### Effective electron mass, band gap and effective hole mass for crystals that contain scandium

This table lists effective electron mass, band gap and effective hole mass for 17 crystals that contain scandium. All values were calculated with PBEsol in VASP. The band gaps here come from PBEsol. They are usually smaller than measured gaps. These calculations do not show whether each crystal can be made. Some of them exist only on paper.

```
crystal       structure  electron mass (mₑ)  band gap (eV)  hole mass (mₑ)
Sc4Al2GaInN8       Cmmm               0.262           0.78            0.28
Sc3AlN4           P-6m2               0.449           0.89            0.37
Sc3Ti2N3O4        I-4m2               0.649           0.40            0.39
Sc2ZnS4          spinel               0.236           0.38            0.39
Sc2TiN2O2         P-6m2               0.729           0.35            0.41
YSc4Al4GaN10         C2               0.430           0.95            0.49
Y3Sc2InN6         P-3m1               0.319           0.41            0.55
YScIn2N4             Cm               0.157           1.20            0.56
Y2Sc3InN6          C2/m               0.317           0.50            0.58
YScIn2N4             Pm               0.239           1.18            0.65
LuScAl2O6         Fm-3m               0.637           1.79            0.66
LaLuSc2O6           R32               0.660           3.73            0.79
Sc3Al3GaBN8          Pm               0.323           2.38            1.57
ScNbS4              I-4               1.551           1.68            1.97
ScTaO4             Pnc2               1.335           3.57            2.46
ScNbGe2O8         I-4m2               1.568           3.17            2.64
Sc4AlGa3N8         P3m1               0.292           2.33            3.48
```

The band gap ranges from 0.35 eV for Sc2TiN2O2 to 3.73 eV for LaLuSc2O6. Crystals with a larger effective hole mass mostly have a larger band gap as well. Compare Sc2TiN2O2 with Sc4Al2GaInN8. The effective hole mass of Sc2TiN2O2, 0.41 mₑ, is larger than the 0.28 mₑ of Sc4Al2GaInN8. The band gap of Sc2TiN2O2, 0.35 eV, is smaller than the 0.78 eV of Sc4Al2GaInN8. This goes against the tendency. A further case runs against the tendency. For Sc4AlGa3N8, the effective hole mass is 3.48 mₑ, and for LaLuSc2O6 it is 0.79 mₑ. The band gap of Sc4AlGa3N8 is smaller, at 2.33 eV compared to 3.73 eV for LaLuSc2O6. The mean band gap is 1.03 eV for the 11 crystals that contain nitrogen. For the remaining crystals it is 2.39 eV.